This table lists the surface energy and mean nearest-neighbour distance of 9 films with (10-10) faces, as calculated with PET-OMat-S in UPET 0.3.1.

| crystal | crystal structure | film | surface energy (J/m²) | mean nearest-neighbour distance (Å) |
|---|---|---|---|---|
| MnTe(10-10) | NiAs type | 11.0 Å | 0.4 | 2.805 |
| Ti2Ga(10-10) | P6_3/mmc | 15.5 Å | 2.0 | 2.634 |
| AlP(10-10) | NiAs type | 15.5 Å | 0.9 | 2.496 |
| NiSe(10-10) | NiAs type | 12.7 Å | 0.5 | 2.465 |
| FeGe(10-10) | P6/mmm | 15.7 Å | 1.2 | 2.446 |
| ZrHfC2(10-10) | R-3m | 3.8 Å | 2.7 | 2.162 |
| YSc2N3(10-10) | P-3m1 | 11.3 Å | 2.6 | 2.151 |
| MoC(10-10) | NiAs type | 5.0 Å | 2.1 | 2.116 |
| Ta2NbN3(10-10) | P-62c | 13.5 Å | 2.7 | 2.058 |

The table shows a tendency for a larger mean nearest-neighbour distance to go along with a lower surface energy. One exception is Ti2Ga(10-10): its mean nearest-neighbour distance is larger than that of NiSe(10-10) (2.634 Å against 2.465 Å), yet its surface energy is higher (2.0 J/m² against 0.5 J/m²). Similarly, the mean nearest-neighbour distance of ZrHfC2(10-10) (2.162 Å) is larger than that of MoC(10-10) (2.116 Å), and yet the surface energy of ZrHfC2(10-10), 2.7 J/m², is higher than the 2.1 J/m² of MoC(10-10).